### Volume per atom, formation energy and net spin moment per atom of crystals that contain silicon

Volume per atom, formation energy and net spin moment per atom, calculated with PBE+U in VASP 6.6.1, for 8 crystals that contain silicon. Values are below. Not computed: mean atomic mass. It is fixed by the formula.

```
crystal      structure  volume per atom (Å³)  formation energy (eV/atom)  net moment per atom (μB)  mean atomic mass (u)
K6FeSi2O8          P-1                  18.1                       -2.38                     0.235                 27.92
Gd2Co2NiSi5       C2/c                  15.2                       -0.75                     0.000                 63.15
SrCrSi3O9           Cc                  13.0                       -3.03                     0.143                 26.28
MgFe3Si2O8        C2/m                  11.2                       -2.47                     0.000                 26.86
SrNiSi2O6         C2/c                  11.8                       -2.94                     0.200                 29.85
SrFe2SiO6           C2                  12.6                       -2.55                     0.000                 32.34
CaFe2Si4O12         C2                  11.7                       -2.88                     0.000                 24.01
Eu5Mn2Si6         R-3m                  25.2                       -0.08                     2.842                 79.86
```

Trend: larger volume per atom, larger net spin moment per atom. It holds for most rows, not all. Compare Gd2Co2NiSi5 and SrNiSi2O6. Gd2Co2NiSi5 has the larger volume per atom, 15.2 Å³ against 11.8 Å³. But its net spin moment per atom is smaller, 0.000 μB against 0.200 μB. The volume per atom of Eu5Mn2Si6 is the largest here, 25.2 Å³. That of MgFe3Si2O8 is the smallest, 11.2 Å³.